### Calculated density of states near the Fermi level, distance to the site's neighbours and change in volume per atom for point defects in crystals that contain tantalum

Each of the 8 point defects in crystals that contain tantalum in this table has its density of states near the Fermi level, distance to the site's neighbours and change in volume per atom given, calculated with PBE in VASP 6.6.1.

```
crystal	crystal structure	defect	DOS within 0.4 eV of the Fermi level (states/eV per atom)	mean distance to neighbours (Å)	change in volume (%)
TaNb3V2N6	P3m1	11.1% W	0.1	2.18	-0.39
Ta2NbAl9	Fmmm	Hf-doped, cell of 36 atoms	0.2	2.86	0.92
TaSiC2	P6_3mc	12.5% N	0.3	1.98	-0.89
TaNbC2	P-3m1	11.1% Zr	0.3	2.29	0.76
TaVC2	R-3m	25% Hf	0.4	2.24	1.21
Ta3Mo3Si2C4	P-3m1	11.1% V	0.6	2.05	-0.56
TaCo6W	P-6m2	5.56% Ni	0.8	2.56	0.27
Ta	bcc	6.25% Hf	1.4	2.93	1.31
```

The change in volume per atom ranges from -0.89 % for TaSiC2 with 12.5% N up to 1.31 % for Ta with 6.25% Hf. Crystals with a larger change in volume per atom mostly have a larger distance to the site's neighbours too. Compare TaVC2 with 25% Hf and TaCo6W with 5.56% Ni. The change in volume per atom of TaVC2 with 25% Hf is larger, 1.21 % against 0.27 %, but its distance to the site's neighbours is smaller: 2.24 Å against 2.56 Å.